Here are 11 crystals of three elements together with their volume per atom and formation energy. These values are calculated, not measured: the method is PBE, and the program is VASP. The mean atomic mass comes straight from the formula. It is not an output of the calculations.

\begin{tabular}{lrrrr}
\hline
crystal & structure & mean atomic mass (u) & volume per atom (Å³) & formation energy (eV/atom) \\
\hline
ZnCd5Te6 & C2/m & 116 & 29.24 & -0.27 \\
Ti2Co3Pt3 & P6\_3/mmc & 107 & 13.73 & -0.56 \\
LaTaSe4 & Cmc2\_1 & 106 & 26.78 & -1.11 \\
CeNi4Pb & Cmmm & 97 & 16.34 & -0.20 \\
Dy3Ni4P4 & Pmmm & 77 & 15.52 & -1.13 \\
ZrWC2 & R-3m & 75 & 11.56 & -0.47 \\
TbFe3Si2 & P6/mmm & 64 & 14.20 & -0.54 \\
ZrSnS4 & Imma & 56 & 24.42 & -0.89 \\
BiVO4 & I4\_1/amd & 54 & 14.78 & -2.00 \\
TaAsO4 & Pnna & 53 & 13.80 & -2.13 \\
Ca2RuO4 & I4/mmm & 35 & 12.76 & -2.10 \\
\hline
\end{tabular}

Which crystal has the highest formation energy? It is CeNi4Pb, at -0.20 eV/atom. The lowest belongs to TaAsO4, at -2.13 eV/atom. The mean atomic mass and the formation energy tend to rise together in this table. A crystal with a higher mean atomic mass will most often have a higher formation energy. A few may break the pattern. Here is a case that breaks the rule. LaTaSe4 has a mean atomic mass of 106 u, ZrWC2 one of 75 u. So the mean atomic mass is higher for LaTaSe4. Its formation energy is -1.11 eV/atom, though, and that is lower than -0.47 eV/atom for ZrWC2. Now group the crystals. Take the 3 that contain oxygen. Their formation energy averages -2.08 eV/atom. For the rest, the average is -0.65 eV/atom.